The table below lists minimum direct gaps for 7 crystals with the wurtzite structure, calculated with HSE06 in VASP. The structures used were those relaxed previously with r2SCAN, a separate method. The mean atomic mass in the table is not a result of the calculations. It follows directly from the chemical formula.

| crystal | mean atomic mass (u) | minimum direct gap (eV) |
|---|---|---|
| SnC | 65 | 1.8 |
| AlP | 29 | 3.2 |
| ZnSe | 72 | 2.5 |
| GaSb | 96 | 0.8 |
| BeSe | 44 | 5.0 |
| GaAs | 72 | 1.4 |
| CdS | 72 | 2.2 |

- In general, the mean atomic mass is lower where the minimum direct gap is larger.
- Against the tendency, ZnSe shows a larger minimum direct gap than SnC (2.5 eV against 1.8 eV) together with a higher mean atomic mass (72 u against 65 u).
- The largest minimum direct gap in the table is that of BeSe, at 5.0 eV, and the smallest is that of GaSb, at 0.8 eV.